### Crystals that contain gallium: band gap and density

Listed below are band gap and density of 18 crystals that contain gallium. All values were calculated with LDA using SIESTA 5.4.2.

| crystal | structure | band gap (eV) | density (g/cm³) |
|---|---|---|---|
| Ga2In3AsN4 | R3m | 0.0 | 6.5 |
| Ga2In3Sb5 | R3m | 0.0 | 5.8 |
| Ga2Ge3Te6 | R3m | 0.0 | 6.5 |
| GaCuO2 | Cmc2_1 | 0.0 | 6.2 |
| Ga3Sb2As | Imm2 | 0.0 | 5.6 |
| GaTe | NiAs type | 0.0 | 6.6 |
| AlGa2SbP2 | P3m1 | 0.0 | 4.3 |
| Ga7P5N2 | R3m | 0.0 | 4.6 |
| AlGa4P3N2 | R3m | 0.0 | 4.4 |
| Ga2SiTe | P3m1 | 0.0 | 4.9 |
| GaIn3N4 | Cm | 0.3 | 6.9 |
| GaIn2Se3 | P1 | 0.3 | 5.6 |
| AlGa2SbAs2 | I-4m2 | 0.3 | 5.0 |
| GaInN2 | Pmn2_1 | 0.6 | 6.7 |
| Y3Ga2In3N8 | Cm | 1.0 | 7.3 |
| GaSbS3 | C2/m | 1.2 | 4.4 |
| GaAlN2 | I-42d | 3.3 | 4.8 |
| NbGaO4 | C2/m | 3.5 | 5.1 |

At the ends of the density range stand AlGa2SbP2, with 4.3 g/cm³, and Y3Ga2In3N8, with 7.3 g/cm³. Across these crystals, band gap and density appear unrelated. The density averages 4.4 g/cm³ among the 3 crystals that contain phosphorus and 5.9 g/cm³ among the rest.

Band gaps calculated with LDA are usually smaller than measured ones.